Computed Poisson's ratio and Young's modulus of crystals of two elements

The table below lists Poisson's ratio and Young's modulus for 14 crystals of two elements, all calculated with PBEsol in SIESTA.

| crystal | structure | Poisson's ratio | Young's modulus (GPa) |
|---|---|---|---|
| WO2 | rutile | 0.290 | 402 |
| ScTe | NiAs type | 0.290 | 89 |
| Al2Cu | antifluorite | 0.260 | 147 |
| NaTl3 | Cu3Au type | 0.365 | 24 |
| MoO3 | P4/nmm | 0.245 | 200 |
| KN3 | R-3m | 0.389 | 13 |
| HgTe | wurtzite | 0.360 | 40 |
| ZnIn2 | fluorite | 0.359 | 44 |
| CdO | wurtzite | 0.434 | 40 |
| YSb | rock salt | 0.257 | 99 |
| TiZn3 | Cu3Au type | 0.292 | 164 |
| TaP | I4_1md | 0.268 | 309 |
| SnSe | rock salt | 0.257 | 82 |
| YF3 | ReO3 type | 0.329 | 74 |

- For Poisson's ratio, the range runs from 0.245 for MoO3 up to 0.434 for CdO.
- In most cases a higher Young's modulus goes along with a lower Poisson's ratio.
- Compare WO2 with YSb: WO2 has the higher Young's modulus, 402 GPa against 99 GPa, and still its Poisson's ratio is higher, 0.290 against 0.257.